Worked example: ionisation energy and minimum direct gap of films that contain germanium

Here are 14 films that contain germanium together with their ionisation energy and minimum direct gap. These values are calculated, not measured: the method is r2SCAN, and the program is VASP. All crystal structures were first relaxed with PBEsol, and the calculations were then done on those structures.

| crystal | crystal structure | film | ionisation energy (eV) | minimum direct gap (eV) |
|---|---|---|---|---|
| GeSn(11-20) | wurtzite | 4.3 Å, H-capped | 5.49 | 2.991 |
| MgGeO3(10-11) | R-3 | 8.2 Å | 6.16 | 2.903 |
| SiGe4Sn(11-20) | P3m1 | 4.1 Å, H-capped | 5.10 | 2.282 |
| GeSnN2(010) | Ima2 | 7.7 Å | 4.86 | 2.075 |
| SiGeSn2(11-20) | R3m | 4.2 Å, H-capped | 5.14 | 2.060 |
| GeSb2Se4(11-20) | R-3m | 3.8 Å | 5.44 | 1.591 |
| SiGe2Sn(11-20) | R3m | 8.2 Å, H-capped | 4.68 | 1.382 |
| Si2Ge3C(010) | Cm | 3.6 Å | 5.11 | 1.380 |
| Hg5Ge3Pb2S5(11-20) | – | 9 Å, Pb at the surface | 4.21 | 1.147 |
| SiGe2Br(001) | – | 10 Å, H-capped, Br at the surface | 5.62 | 1.005 |
| Si2Ge2H(010) | – | 13 Å, H-capped, H at the surface | 4.53 | 0.934 |
| CdCu2GeSe4(100) | I-42m | 14.3 Å | 5.82 | 0.883 |
| Ge3TeSeS(010) | Cm | 9.9 Å | 4.83 | 0.783 |
| GeSnO4(001) | P-42_1m | 12.2 Å | 6.12 | 0.517 |

Of all the crystals listed, GeSn(11-20) has the largest minimum direct gap, 2.991 eV, while GeSnO4(001) has the smallest, 0.517 eV. If we sort the crystals by minimum direct gap, the ionisation energy values come out in no recognisable order.